## A table of maximum gap near the Fermi level and change in volume per atom for point defects in crystals that contain sulfur

The table below lists the maximum gap near the Fermi level and change in volume per atom of 14 point defects in crystals that contain sulfur, all calculated with r2SCAN+rVV10 in VASP.

\begin{tabular}{lrrrr}
\hline
crystal & crystal structure & defect & max. gap near the Fermi level (eV) & change in volume (\%) \\
\hline
PdGeS3 & C2/m & 16.7\% Pt & 1.3 & 0.2 \\
Te4S5 & P1 & 25\% Sb & 0.4 & -5.1 \\
BeS & zinc blende & 12.5\% Br & 2.3 & 3.5 \\
HfS2 & CdI2 type & Co-doped, cell of 27 atoms & 1.2 & -3.9 \\
MoTeS & P-6m2 & As-doped, cell of 24 atoms & 0.3 & -0.3 \\
ZrSnS4 & P2/m & Se-doped, cell of 24 atoms & 0.2 & 0.9 \\
HfSnS4 & P-3m1 & Al-doped, cell of 24 atoms & 1.1 & -2.9 \\
CdCu2GeS4 & Pmn2\_1 & 6.25\% Br & 0.6 & 2.3 \\
HgPbS2 & R3m & 12.5\% As & 0.6 & 1.1 \\
GeBiSbS4 & R3m & Sn-doped, cell of 28 atoms & 0.4 & -0.9 \\
SnS2 & P6\_3mc & 12.5\% Hf & 1.0 & 0.0 \\
Sn2Sb2Te4S & P-3m1 & Hg-doped, cell of 36 atoms & 0.5 & -0.7 \\
Ge4Se3S & Pm & 6.25\% Ga & 0.5 & -0.9 \\
TiSn2S6 & C2/m & Bi-doped, cell of 27 atoms & 0.5 & 1.1 \\
\hline
\end{tabular}

Knowing the maximum gap near the Fermi level of a crystal in this table tells us little about its change in volume per atom. The mean change in volume per atom is -2.0 % for the 3 crystals that contain tellurium, and 0.0 % for those that do not.